## Densities of states near the Fermi level across crystals that contain titanium

The table lists the densities of states near the Fermi level of 15 crystals that contain titanium, calculated with LAK in VASP. We take the crystal structures from an earlier relaxation with PBEsol. The mean atomic mass is not a result of the calculations but follows from the formula.

| crystal | mean atomic mass (u) | DOS within 0.2 eV of the Fermi level (states/eV per atom) |
|---|---|---|
| Sr2ZrTiSe6 (P4/mmm) | 78.8 | 0.16 |
| HfTiB2 (Pmc2_1) | 62.0 | 0.42 |
| ZrHf2TiSi4 (Pmm2) | 76.1 | 0.38 |
| TiNbPb2O6 (P4/mmm) | 65.1 | 0.24 |
| TiNbO4 (P4/mmm) | 34.1 | 0.55 |
| TiTaSi4 (Amm2) | 56.9 | 0.38 |
| Ti3TaSi3Ge (Pmm2) | 60.2 | 0.53 |
| HfTi3C3N (R3m) | 46.5 | 0.16 |
| TiPtSi4 (R-3m) | 59.2 | 0.34 |
| ZrTi2N2O (I4mm) | 38.5 | 0.51 |
| Ti2W5 (Fmmm) | 145.0 | 0.75 |
| ZrTi3Si4 (Pm) | 43.4 | 0.25 |
| TiTa2Si6 (C222) | 64.3 | 0.21 |
| TiNbSi4 (Amm2) | 42.2 | 0.37 |
| TiTaO4 (P-4m2) | 48.8 | 0.34 |

Across these crystals, the mean atomic mass does not follow the density of states near the Fermi level in any clear way.

These results say nothing about whether every crystal here can actually be made. Some are known only from calculations.